Calculated effective hole mass and minimum direct gap of crystals that contain aluminium

Calculations with PW91 in SIESTA supply the effective hole mass and minimum direct gap of the 11 crystals that contain aluminium shown below. Unlike the other columns, the mean atomic mass requires no calculation, being fixed by the formula. Some of these crystals exist only on paper, and calculations of this type do not indicate whether all of them can be produced.

```
crystal,structure,hole mass (mₑ),mean atomic mass (u),minimum direct gap (eV)
ScAl3O6,Cm,4.3,22.19,4.32
Sc2AlBiO6,R32,4.1,42.19,1.61
Al3GaO6,Cm,3.5,24.67,3.74
AlInO3,R-3c,2.1,37.96,1.87
VAlO4,I-4m2,1.9,23.65,0.78
AlGa2N3,P3m1,0.5,34.74,2.22
Li2Al3AuO6,C2/m,0.4,32.32,2.75
Al3AsP2,Imm2,0.3,36.30,1.66
Al4Ga2As5P,Cm,0.2,54.41,1.10
Al3Sb2As,I-4m2,0.2,66.56,0.93
AlInAs2,R3m,0.1,72.91,0.34
```

A tendency is apparent: the mean atomic mass is mostly lower in those crystals where the minimum direct gap is larger. An exception is found in AlInO3 and VAlO4. The minimum direct gap of AlInO3 is larger (1.87 eV against 0.78 eV), but its mean atomic mass, at 37.96 u, is higher than that of VAlO4, at 23.65 u. The values of minimum direct gap lie between 0.34 eV, found for AlInAs2, and 4.32 eV, found for ScAl3O6.